Computed maximum gap near the Fermi level, outward shift of the neighbours, defect formation energy and maximum shift of a host atom, point defects in crystals that contain tungsten

For 19 point defects in crystals that contain tungsten, the maximum gap near the Fermi level, outward shift of the neighbours, defect formation energy and maximum shift of a host atom below were calculated with PBE+D3(BJ) in VASP 6.6.1.

| crystal | crystal structure | defect | max. gap near the Fermi level (eV) | mean outward shift of neighbours (Å) | defect formation energy (eV) | max. shift of a host atom (Å) |
|---|---|---|---|---|---|---|
| WMoTeSe3 | P3m1 | Se-on-Te antisite, cell of 24 atoms | 0.692 | -0.032 | -0.8 | 0.0 |
| W2SeS3 | P3m1 | S-on-Se antisite (site 1 of 2), cell of 36 atoms | 0.716 | -0.030 | -0.7 | 0.0 |
| W4Se3S5 | Cm | S-on-Se antisite (site 3 of 3), cell of 24 atoms | 0.878 | -0.024 | -0.6 | 0.0 |
| WSeS | Cm | S-on-Se antisite (site 1 of 4), cell of 24 atoms | 0.868 | -0.024 | -0.6 | 0.0 |
| WMoSeS3 | P3m1 | W-on-Mo antisite (next to 6 S), cell of 36 atoms | 0.619 | 0.000 | 0.2 | 0.0 |
| WMoS4 | P-6m2 | W-on-Mo antisite, cell of 24 atoms | 0.813 | 0.002 | 0.2 | 0.0 |
| W3Se2S4 | P3m1 | Se-on-S antisite (site 4 of 4), cell of 36 atoms | 0.736 | 0.029 | 0.6 | 0.0 |
| WMoSe4 | P-6m2 | Se vacancy (next to 3 Mo), −1.2% biaxial strain in the (0001) plane, cell of 23 atoms | 0.300 | -0.049 | 3.0 | 0.1 |
| W4Se7S | P3m1 | Se vacancy (site 4 of 7), cell of 35 atoms | 0.782 | -0.079 | 3.1 | 0.1 |
| WMo3Se8 | Pmm2 | Se vacancy (site 1 of 4), cell of 23 atoms | 0.229 | -0.046 | 3.2 | 0.1 |
| W2MoS6 | Cm | S vacancy (site 5 of 6), cell of 26 atoms | 0.359 | -0.014 | 3.3 | 0.1 |
| W3MoSe2S6 | Cm | S vacancy (site 5 of 6), cell of 35 atoms | 0.484 | -0.021 | 3.3 | 0.1 |
| W3MoS8 | P-6m2 | S vacancy (site 4 of 4), cell of 47 atoms | 0.414 | -0.046 | 3.5 | 0.1 |
| W3MoSe3S5 | Cm | S vacancy (site 5 of 5), cell of 23 atoms | 0.245 | -0.035 | 3.5 | 0.1 |
| WTeSe | P-6m2 | Se-on-W antisite (next to 6 Se), cell of 24 atoms | 0.256 | 0.098 | 4.0 | 0.2 |
| W2TeSe3 | P3m1 | Se-on-W antisite (next to 6 Se), cell of 24 atoms | 0.300 | 0.087 | 4.4 | 0.2 |
| WMoO4 | P-6m2 | W vacancy, cell of 23 atoms | 0.365 | 0.069 | 5.1 | 0.1 |
| W2TeS3 | Imm2 | S-on-W antisite (site 3 of 3), cell of 24 atoms | 0.310 | 0.034 | 5.2 | 0.1 |
| WMoSe3S | P3m1 | Se-on-W antisite, cell of 24 atoms | 0.336 | 0.077 | 5.2 | 0.2 |

Where the maximum shift of a host atom is larger, the maximum gap near the Fermi level tends to be smaller. Compare the Se-on-W antisite in WMoSe3S and the Se vacancy in WMo3Se8: the Se-on-W antisite in WMoSe3S has the larger maximum shift of a host atom (0.2 Å, 0.1 Å), but the larger maximum gap near the Fermi level (0.336 eV, 0.229 eV).

Each defect is neutral, and its energy is taken for atoms exchanged with the pure elements.